Table of minimum direct gap, volume per atom and effective electron mass for crystals that contain selenium

This table reports the minimum direct gap, volume per atom and effective electron mass of 12 crystals that contain selenium, calculated with r2SCAN+D3(BJ) using VASP. Mean atomic masses were obtained from the formulas and are not outputs of the calculations.

```
crystal     structure  minimum direct gap (eV)  mean atomic mass (u)  volume per atom (Å³)  electron mass (mₑ)
BiSeI            Pnma                    1.887                138.28                33.181                 0.3
GaInTeSe        P-6m2                    0.721                 97.78                30.040                 0.1
TiSnSeS3         P3m1                    0.407                 56.95                21.900                 0.8
WMo3Se2S6        Pmm2                    1.409                 68.50                18.553                 0.6
WMoTeSe3         P3m1                    0.847                107.38                21.657                 0.5
Mo2TeSeS2        P3m1                    1.224                 77.10                20.235                 0.7
WMoTeSe3         C2/m                    1.234                107.38                21.755                 0.6
Se5S               P1                    1.498                 71.15                26.749                 0.3
LiGeBSe4          I-4                    2.580                 58.04                22.079                 0.7
ZrHfSnSe6        P3m1                    1.331                 95.81                25.669                 0.5
H2SeO4     P2_12_12_1                    4.292                 20.71                10.826                 0.6
GaIn3Se4         P3m1                    0.781                 91.26                28.257                 0.1
```

With 4.292 eV, H2SeO4 shows the largest minimum direct gap in the table, while the smallest minimum direct gap, 0.407 eV, belongs to TiSnSeS3. Here the minimum direct gap and the mean atomic mass appear to be largely unrelated.